Mean nearest-neighbour distance, formation energy and density of crystals that contain germanium

This table gives calculated values of mean nearest-neighbour distance, formation energy and density for 12 crystals that contain germanium. The calculations were done with PET-OMAD-S in UPET.

| crystal | mean nearest-neighbour distance (Å) | formation energy (eV/atom) | density (g/cm³) |
|---|---|---|---|
| Si2GeC3 (Imm2) | 1.8286 | 0.46 | 4.100 |
| Si3Ge2C (I-4m2) | 2.1821 | 0.24 | 3.949 |
| Si5Ge3Sn2 (R3m) | 2.4405 | 0.10 | 4.261 |
| Si4Ge5Sn (I-4) | 2.4202 | 0.03 | 4.398 |
| Si4GeC3 (P-4m2) | 1.9595 | 0.03 | 3.699 |
| Si3Ge5 (Cm) | 2.3956 | 0.02 | 4.300 |
| W2SiGe3 (Amm2) | 2.6467 | −0.12 | 11.693 |
| BeGeP2 (P3m1) | 2.1995 | −0.20 | 3.445 |
| TiVGe2 (Cmmm) | 2.5343 | −0.34 | 6.879 |
| GeSn3Se4 (P4/mmm) | 2.8740 | −0.38 | 6.140 |
| Sc2GeTe4 (Cmme) | 2.8862 | −0.81 | 5.714 |
| Ti3GeC2 (P6_3/mmc) | 2.1989 | −0.95 | 5.542 |

The highest density in this table is that of W2SiGe3, 11.693 g/cm³, while the lowest is that of BeGeP2, 3.445 g/cm³. The density and the mean nearest-neighbour distance tend to rise together in this table, although not without exception. Not every pair follows this. The mean nearest-neighbour distance of Si2GeC3 (1.8286 Å) is smaller than that of BeGeP2 (2.1995 Å), even though Si2GeC3 has a higher density, 4.100 g/cm³ against 3.445 g/cm³.